## Table of density, band gap and mean nearest-neighbour distance for crystals of space group P-4m2

Listed here are 6 crystals of space group P-4m2 with their density, band gap and mean nearest-neighbour distance. These are calculated values, obtained with N12 in VASP 6.6.1, not measurements. The mean atomic mass is given from the formula of each crystal. No calculation of the structure enters it.

```
crystal     density (g/cm³)  band gap (eV)  mean nearest-neighbour distance (Å)  mean atomic mass (u)
In3AuP2Te2             6.20            0.0                               2.6167                 107.3
InCuSe2                5.74            0.0                               2.4660                  84.1
InAlN2                 5.64            1.3                               1.9594                  42.5
LiIn3P2Te2             4.90            0.8                               2.6107                  83.6
NaIn3P2Te2             4.63            0.4                               2.6686                  85.6
KIn3P2Te2              4.43            0.3                               2.7119                  87.6
```

Broadly, the mean atomic mass moves against the band gap: a larger band gap mostly goes with a lower mean atomic mass. KIn3P2Te2 and InCuSe2 show an exception. The band gap is larger for KIn3P2Te2 (0.3 eV, against 0.0 eV for InCuSe2), yet the mean atomic mass of KIn3P2Te2 is higher: 87.6 u against 84.1 u. The values LiIn3P2Te2 0.8 eV, NaIn3P2Te2 0.4 eV, KIn3P2Te2 0.3 eV show the band gap decreasing steadily as one element is replaced by the next heavier member of its group.